# Crystals that contain magnesium: calculated minimum direct gap, bulk modulus and shear modulus

Table 1 gives calculated values of minimum direct gap, bulk modulus and shear modulus for 7 crystals that contain magnesium. The calculations used RPBE and were run in SIESTA 5.4.2.

```
crystal      structure  minimum direct gap (eV)  bulk modulus (GPa)  shear modulus (GPa)
Mg3ZnO4         P4/mmm                      3.1               148.3               108.48
Mg3ZnO4          Pm-3m                      3.0               143.7               105.43
MgZnCd2O4           Pm                      0.7               105.5                27.68
MgSe       zinc blende                      2.7                46.2                19.09
MgHgTeSe           R3m                      0.2                35.7                11.92
MgTe       zinc blende                      2.5                33.8                13.81
MgTe          wurtzite                      2.5                32.4                11.95
```

Where the minimum direct gap is larger, the shear modulus is usually higher as well. A counterexample is found in MgTe (zinc blende) and MgZnCd2O4. With 2.5 eV against 0.7 eV, MgTe (zinc blende) has the larger minimum direct gap. With 13.81 GPa against 27.68 GPa, its shear modulus is still lower than that of MgZnCd2O4. Mg3ZnO4 (P4/mmm) shows the largest minimum direct gap in the table, with 3.1 eV. MgHgTeSe lies at the other end, with 0.2 eV.